Below are calculated values of the maximum shift of a host atom, defect formation energy, maximum atomic spin moment and gap between filled and empty levels for 13 point defects in crystals that contain iodine, obtained with PBEsol in GPAW.

\begin{tabular}{lrrrrrr}
\hline
crystal & crystal structure & defect & max. shift of a host atom (Å) & defect formation energy (eV) & max. spin moment of an atom (μB) & gap between filled and empty levels (eV) \\
\hline
Cs2IBr & I4/mmm & Br vacancy, −0.8\% biaxial strain in the (001) plane, cell of 31 atoms & 0.042 & 4.123 & 0.00 & 0.170 \\
Cs3I2Br & Cmmm & Br vacancy, cell of 23 atoms & 0.101 & 4.119 & 0.01 & 0.023 \\
SrLi4Se2I2 & P4/mmm & I vacancy (8-fold site), cell of 35 atoms & 0.059 & 3.742 & 0.01 & 0.020 \\
Ca2IN & R-3m & I vacancy, cell of 27 atoms & 0.059 & 3.214 & 0.01 & 0.402 \\
BaIBr & – & Br vacancy, sheet, cell of 35 atoms & 0.089 & 4.171 & 0.02 & 0.885 \\
CsRbSnI6 & F-43m & Rb vacancy, cell of 35 atoms & 0.080 & 3.836 & 0.02 & 0.000 \\
Na3Li3I2Cl4 & P2/m & Cl vacancy (site 2 of 2), cell of 23 atoms & 0.181 & 4.434 & 0.03 & 0.052 \\
CsK3IBr3 & Pm-3m & Cs vacancy, cell of 31 atoms & 0.079 & 4.854 & 0.08 & 0.000 \\
Na6ICl5 & Cmmm & Na vacancy (site 1 of 4), cell of 23 atoms & 0.459 & 3.992 & 0.16 & 0.000 \\
BaSrPI & R3m & Ba vacancy, cell of 27 atoms & 0.143 & 4.712 & 0.17 & 0.217 \\
KICl2 & P2\_1/c & I vacancy (2-fold site), cell of 31 atoms & 0.804 & 1.644 & 0.24 & 0.247 \\
Li4PbSe2I2 & P4/mmm & Pb-on-Se antisite, cell of 36 atoms & 1.332 & 3.999 & 0.33 & 0.442 \\
Cs2SnI3Cl3 & R3m & Sn vacancy, cell of 35 atoms & 0.998 & 6.237 & 0.45 & 0.000 \\
\hline
\end{tabular}

For the 5 crystals that contain caesium, the mean gap between filled and empty levels comes to 0.039 eV, and for the rest it comes to 0.283 eV. The defect formation energy does not follow the gap between filled and empty levels in any evident way here.

The defect energies refer to neutral defects, with atoms exchanged with the pure elements.